The defect formation energy and maximum gap near the Fermi level of selected cadmium vacancies, as calculated

For 12 cadmium vacancies, we report the defect formation energy and maximum gap near the Fermi level as obtained from calculations with PBE, run in Quantum ESPRESSO 7.5.

| crystal | crystal structure | defect | defect formation energy (eV) | max. gap near the Fermi level (eV) |
|---|---|---|---|---|
| MgCd2O3 | P-3m1 | Cd vacancy, cell of 23 atoms | 3.86 | 0.725 |
| Lu2CdS4 | spinel | Cd vacancy, cell of 27 atoms | 3.90 | 1.585 |
| ZnCdO2 | P3m1 | Cd vacancy, cell of 35 atoms | 4.51 | 0.218 |
| Cd2HgCl6 | – | Cd vacancy, sheet, cell of 26 atoms | 5.05 | 2.722 |
| Cd3Te2Se | P3m1 | Cd vacancy (next to 1 Se and 3 Te), cell of 23 atoms | 2.61 | 0.395 |
| MgZnCdO3 | Cm | Cd vacancy (site 1 of 2), cell of 35 atoms | 4.33 | 0.949 |
| CdF2 | fluorite | Cd vacancy, cell of 23 atoms | 1.41 | 3.327 |
| ZnCdHgTe3 | Imm2 | Cd vacancy, cell of 29 atoms | 2.23 | 0.320 |
| Mg2ZnCdTe4 | P3m1 | Cd vacancy, cell of 31 atoms | 2.62 | 1.196 |
| Cd2TeSe | R3m | Cd vacancy (next to 1 Se and 3 Te), cell of 31 atoms | 2.45 | 0.282 |
| GaInCdO4 | Imma | Cd vacancy, cell of 27 atoms | 5.14 | 0.714 |
| Li2CdGeO4 | C222_1 | Cd vacancy, cell of 31 atoms | 5.12 | 2.330 |

The defect formation energies do not follow the maximum gaps near the Fermi level in any clear way across this set. The mean maximum gap near the Fermi level is 0.548 eV among the 4 crystals that contain tellurium and 1.571 eV among the rest. Of all entries, the Cd vacancy in CdF2 has the largest maximum gap near the Fermi level, at 3.327 eV, while the Cd vacancy in ZnCdO2 has the smallest maximum gap near the Fermi level, at 0.218 eV.

Only neutral defects are included, and their energies are stated for atoms exchanged with the pure elements.